## Computed net spin moments per atom of crystals that contain tantalum

This file holds net spin moments per atom for 6 crystals that contain tantalum. The values come from LDA calculations run in FLEUR. Before these calculations, all structures had been relaxed with r2SCAN. Unlike the other values, the mean atomic mass does not come from the calculations. It is fixed by the formula.

| crystal | net moment per atom (μB) | mean atomic mass (u) |
|---|---|---|
| HfTi2TaO8 (C2/m) | 0.000 | 48.60 |
| TaIr2MoSi2 (Pmn2_1) | 0.028 | 119.58 |
| Ba2TaRuO6 (Fm-3m) | 0.091 | 65.27 |
| TaVN2 (P4/mmm) | 0.095 | 64.98 |
| Ba2TaFeO6 (Fm-3m) | 0.483 | 60.74 |
| TaCrN2 (P4/mmm) | 0.584 | 65.24 |

- TaCrN2 has the largest net spin moment per atom in the table, 0.584 μB. HfTi2TaO8 has the smallest net spin moment per atom, 0.000 μB.
- Knowing the mean atomic mass of a crystal here does not help predict its net spin moment per atom.
- Ba2TaRuO6 and TaCrN2 are close in mean atomic mass, with 65.27 u and 65.24 u. Still, their values of net spin moment per atom are far apart, 0.091 μB and 0.584 μB.